Computed effective hole mass and density of crystals that contain zirconium

We calculate the effective hole mass and density of 9 crystals that contain zirconium with r2SCAN, using the unnamed plane-wave code, and collect the results in the table below.

| crystal | structure | hole mass (mₑ) | density (g/cm³) |
|---|---|---|---|
| Zr2Si3GeO12 | P2 | 2.72 | 3.285 |
| ZrHfSi2O8 | I-4m2 | 2.36 | 5.782 |
| ZrTi3O8 | P2 | 2.17 | 4.662 |
| Zr2TiSiO8 | Cmmm | 1.98 | 4.896 |
| Zr2WMoO10 | Cm | 1.89 | 5.429 |
| ZrSiGe2O8 | C2/m | 1.63 | 5.598 |
| BaZrAl2O6 | R32 | 1.05 | 5.794 |
| La2ZrHfO7 | Imma | 0.83 | 6.966 |
| Zr3HfSe8 | I-42m | 0.39 | 6.177 |

The largest value of the density belongs to La2ZrHfO7 (6.966 g/cm³) and the smallest to Zr2Si3GeO12 (3.285 g/cm³). The table shows a tendency for the density to decrease as the effective hole mass increases. A case that does not fit is the comparison of ZrHfSi2O8 (effective hole mass 2.36 mₑ, density 5.782 g/cm³) with Zr2TiSiO8 (effective hole mass 1.98 mₑ, density 4.896 g/cm³), where the larger effective hole mass is accompanied by a higher density.